Calculations with SevenNet-l3i5 in SevenNet were carried out for 16 point defects in crystals that contain lithium. The table gives the resulting change in volume per atom and distance to the site's neighbours.

```json
[
  {"crystal": "LiLa2FeO6", "crystal structure": "R-3", "defect": "S-doped, cell of 40 atoms", "change in volume (%)": 4.16, "mean distance to neighbours (Å)": 2.159},
  {"crystal": "LiAlS2", "crystal structure": "P3m1", "defect": "Pb-doped, cell of 36 atoms", "change in volume (%)": 3.41, "mean distance to neighbours (Å)": 2.900},
  {"crystal": "NaLiN2O6", "crystal structure": "R-3", "defect": "Ca-doped, cell of 40 atoms", "change in volume (%)": 3.03, "mean distance to neighbours (Å)": 2.332},
  {"crystal": "LiAlO2", "crystal structure": "P4_12_12", "defect": "12.5% N", "change in volume (%)": 2.51, "mean distance to neighbours (Å)": 2.049},
  {"crystal": "LiFeP", "crystal structure": "P4/nmm", "defect": "12.5% Cd", "change in volume (%)": 2.10, "mean distance to neighbours (Å)": 2.850},
  {"crystal": "Li3AsO4", "crystal structure": "Pmn2_1", "defect": "F-doped, cell of 32 atoms", "change in volume (%)": 1.59, "mean distance to neighbours (Å)": 1.891},
  {"crystal": "LiMgVO4", "crystal structure": "Cmcm", "defect": "N-doped, cell of 28 atoms", "change in volume (%)": 1.00, "mean distance to neighbours (Å)": 1.681},
  {"crystal": "Li2ZrTeO6", "crystal structure": "R3", "defect": "Cu-doped, cell of 40 atoms", "change in volume (%)": 0.92, "mean distance to neighbours (Å)": 1.996},
  {"crystal": "LiCl", "crystal structure": "R-3m", "defect": "3.7% S, +1% biaxial strain in the (111) plane", "change in volume (%)": 0.82, "mean distance to neighbours (Å)": 2.501},
  {"crystal": "Li2Si", "crystal structure": "R-3m", "defect": "6.25% Ag", "change in volume (%)": 0.46, "mean distance to neighbours (Å)": 2.986},
  {"crystal": "LiTiO2", "crystal structure": "P4/mmm", "defect": "H-doped, cell of 32 atoms", "change in volume (%)": 0.40, "mean distance to neighbours (Å)": 2.123},
  {"crystal": "LiAsO3", "crystal structure": "R-3", "defect": "N-doped, cell of 40 atoms", "change in volume (%)": 0.32, "mean distance to neighbours (Å)": 1.914},
  {"crystal": "LiRhF6", "crystal structure": "R-3", "defect": "Mo-doped, cell of 32 atoms", "change in volume (%)": 0.08, "mean distance to neighbours (Å)": 1.875},
  {"crystal": "Li4GeS3O", "crystal structure": "Cmc2_1", "defect": "Al-doped, cell of 36 atoms", "change in volume (%)": -0.19, "mean distance to neighbours (Å)": 1.784},
  {"crystal": "Li2Se", "crystal structure": "antifluorite", "defect": "Cl-doped, cell of 48 atoms", "change in volume (%)": -0.48, "mean distance to neighbours (Å)": 2.746},
  {"crystal": "K3Li3AsP", "crystal structure": "R3m", "defect": "S-doped, cell of 32 atoms", "change in volume (%)": -0.78, "mean distance to neighbours (Å)": 2.284}
]
```

The change in volume per atom and the distance to the site's neighbours do not appear to be related in any clear way here. The change in volume per atom ranges from -0.78 % for S-doped K3Li3AsP to 4.16 % for S-doped LiLa2FeO6.